Point defects in crystals that contain sodium compared by maximum atomic spin moment and maximum gap near the Fermi level

Here are 20 point defects in crystals that contain sodium with their maximum atomic spin moment and maximum gap near the Fermi level, all calculated with r2SCAN in VASP. I relaxed the crystal structures beforehand with PBE, a different method from the one behind these values.

| crystal | crystal structure | defect | max. spin moment of an atom (μB) | max. gap near the Fermi level (eV) |
|---|---|---|---|---|
| Na2WO4 | spinel | Nb-doped, cell of 28 atoms | 0.21 | 4.962 |
| NaYF4 | R-3m | Ti-doped, cell of 24 atoms | 0.94 | 4.296 |
| NaLiCl2O8 | Amm2 | Te-doped, cell of 24 atoms | 0.17 | 3.674 |
| NaLiTa2O6 | R3 | Li vacancy, cell of 39 atoms | 0.08 | 3.513 |
| NaF | rock salt | Hg-doped, cell of 32 atoms | 0.43 | 3.473 |
| RbNaHI | P4mm | 25% Te | 0.40 | 3.380 |
| NaLiNb2O6 | R3 | 25% Ti | 0.17 | 3.251 |
| Na6BrCl5 | Cmmm | Cd-doped, cell of 24 atoms | 0.37 | 3.124 |
| NaO | P-62m | Na vacancy (site 2 of 2), cell of 35 atoms | 0.13 | 2.453 |
| KNa2AuO2 | Pnnm | K vacancy, cell of 23 atoms | 0.13 | 2.314 |
| NaLuO2 | I4_1/amd | Pb-doped, cell of 32 atoms | 0.28 | 2.155 |
| NaHO | P2_1/m | H interstitial, cell of 25 atoms | 0.33 | 2.125 |
| K3NaCr2O8 | P-3m1 | Cr vacancy, cell of 27 atoms | 1.42 | 2.089 |
| NaLiC2 | C2 | H interstitial, cell of 25 atoms | 0.34 | 1.957 |
| NaMnO2 | C2/m | Ti-doped, cell of 32 atoms | 3.93 | 1.670 |
| Cs2Na2TeS | P4mm | Sb-doped, cell of 24 atoms | 0.29 | 1.388 |
| NaBiS2 | R-3m | S-on-Bi antisite, cell of 28 atoms | 0.30 | 0.892 |
| Na2ZnSe2 | Ibam | 25% N | 0.57 | 0.882 |
| NaS | P6_3/mmc | P-doped, cell of 32 atoms | 0.28 | 0.800 |
| Na3SbSe3 | P2_13 | Se-on-Sb antisite, cell of 28 atoms | 0.17 | 0.682 |

Sorting by maximum gap near the Fermi level does not bring the maximum atomic spin moment into any clear order in this set. The mean maximum gap near the Fermi level is 1.027 eV among the crystals that contain sulfur (there are 3) and 2.706 eV among the others.